# Crystals that contain cadmium, calculated band gap, density and mean nearest-neighbour distance

The table lists the band gap, density and mean nearest-neighbour distance of 12 crystals that contain cadmium, calculated with PBEsol in VASP. Mean atomic mass: taken from the formula, not from the calculations.

```json
[
  {"crystal": "ZnCd4Se2S3", "structure": "R3m", "band gap (eV)": 0.52, "mean atomic mass (u)": 76.9, "density (g/cm³)": 5.114, "mean nearest-neighbour distance (Å)": 2.510},
  {"crystal": "BaCdAsF", "structure": "P4/nmm", "band gap (eV)": 0.89, "mean atomic mass (u)": 85.9, "density (g/cm³)": 6.325, "mean nearest-neighbour distance (Å)": 2.698},
  {"crystal": "CdAg2", "structure": "P6_3/mmc", "band gap (eV)": 0.00, "mean atomic mass (u)": 109.4, "density (g/cm³)": 9.687, "mean nearest-neighbour distance (Å)": 2.827},
  {"crystal": "Cd2CuO3", "structure": "Immm", "band gap (eV)": 0.00, "mean atomic mass (u)": 56.1, "density (g/cm³)": 7.747, "mean nearest-neighbour distance (Å)": 2.033},
  {"crystal": "ZnCdSi2O6", "structure": "C2/c", "band gap (eV)": 2.63, "mean atomic mass (u)": 33.0, "density (g/cm³)": 4.839, "mean nearest-neighbour distance (Å)": 1.730},
  {"crystal": "CdSiO3", "structure": "Cm", "band gap (eV)": 0.78, "mean atomic mass (u)": 37.7, "density (g/cm³)": 5.673, "mean nearest-neighbour distance (Å)": 1.799},
  {"crystal": "CdSe", "structure": "P4_2/mnm", "band gap (eV)": 0.65, "mean atomic mass (u)": 95.7, "density (g/cm³)": 5.342, "mean nearest-neighbour distance (Å)": 2.613},
  {"crystal": "Cd2PF", "structure": "R-3m", "band gap (eV)": 0.00, "mean atomic mass (u)": 68.7, "density (g/cm³)": 6.478, "mean nearest-neighbour distance (Å)": 2.632},
  {"crystal": "MgCd3Te4", "structure": "P-43m", "band gap (eV)": 1.06, "mean atomic mass (u)": 109.0, "density (g/cm³)": 5.323, "mean nearest-neighbour distance (Å)": 2.796},
  {"crystal": "Li4MgCdO4", "structure": "C2/m", "band gap (eV)": 1.24, "mean atomic mass (u)": 22.8, "density (g/cm³)": 3.472, "mean nearest-neighbour distance (Å)": 1.971},
  {"crystal": "EuCd2P2", "structure": "P-3m1", "band gap (eV)": 0.00, "mean atomic mass (u)": 87.7, "density (g/cm³)": 6.617, "mean nearest-neighbour distance (Å)": 2.685},
  {"crystal": "Mg2ZnCdS4", "structure": "P3m1", "band gap (eV)": 1.87, "mean atomic mass (u)": 44.3, "density (g/cm³)": 3.310, "mean nearest-neighbour distance (Å)": 2.408}
]
```

The 3 crystals that contain zinc have a mean band gap of 1.67 eV, the others one of 0.51 eV. Crystals with a larger band gap mostly have a lower density. This does not hold for BaCdAsF and ZnCd4Se2S3. The band gap of BaCdAsF, 0.89 eV, exceeds the 0.52 eV of ZnCd4Se2S3, but the density of BaCdAsF is higher: 6.325 g/cm³ against 5.114 g/cm³.

With PBEsol, calculated band gaps tend to fall below measured values.